# Table: volume per atom and density of crystals that contain gallium

Listed below are the volume per atom and density of 18 crystals that contain gallium, as calculated with PET-OMAD-S in UPET. No calculation is involved in the mean atomic mass. It is fixed by the formula.

| crystal | structure | volume per atom (Å³) | mean atomic mass (u) | density (g/cm³) |
|---|---|---|---|---|
| Al3Ga5Sb3As5 | P3m1 | 24.9 | 73.1 | 4.9 |
| AlGa4Sb5 | R3m | 28.6 | 91.5 | 5.3 |
| ScGa3 | Cu3Au type | 16.5 | 63.5 | 6.4 |
| GaInP2 | P3m1 | 22.8 | 61.6 | 4.5 |
| Al4Ga4AsP7 | P3m1 | 20.6 | 42.4 | 3.4 |
| TaGa | P6_3/mmc | 21.6 | 125.3 | 9.6 |
| Sc2Ta2Al3GaSi4 | C2 | 16.0 | 59.6 | 6.2 |
| GaN | WC type | 9.9 | 41.9 | 7.0 |
| Sc8AlGaN10 | R-3m | 10.7 | 29.8 | 4.6 |
| AlGa5P6 | P3m1 | 20.2 | 46.8 | 3.9 |
| KGa2In2 | I4/mmm | 24.9 | 81.6 | 5.4 |
| Ga5InN6 | Cm | 12.0 | 45.6 | 6.3 |
| Al2GaInN4 | Cm | 11.9 | 36.8 | 5.1 |
| GaIn3As4 | P-43m | 26.8 | 89.2 | 5.5 |
| Al3Ga3As5N | P31m | 20.1 | 56.6 | 4.7 |
| Al4GaIn2BN8 | Cm | 11.1 | 33.1 | 5.0 |
| La3GaBr3 | Pm-3m | 31.8 | 103.7 | 5.4 |
| Al3GaP4 | Cm | 20.4 | 34.3 | 2.8 |

In most cases, the crystal with the higher mean atomic mass also has the larger volume per atom. This does not hold for ScGa3 and Al4Ga4AsP7. The mean atomic mass of ScGa3 is higher (63.5 u against 42.4 u), but its volume per atom of 16.5 Å³ is smaller than the 20.6 Å³ of Al4Ga4AsP7. Of all crystals here, GaN comes out with the smallest volume per atom, 9.9 Å³. At the other end is La3GaBr3, with 31.8 Å³.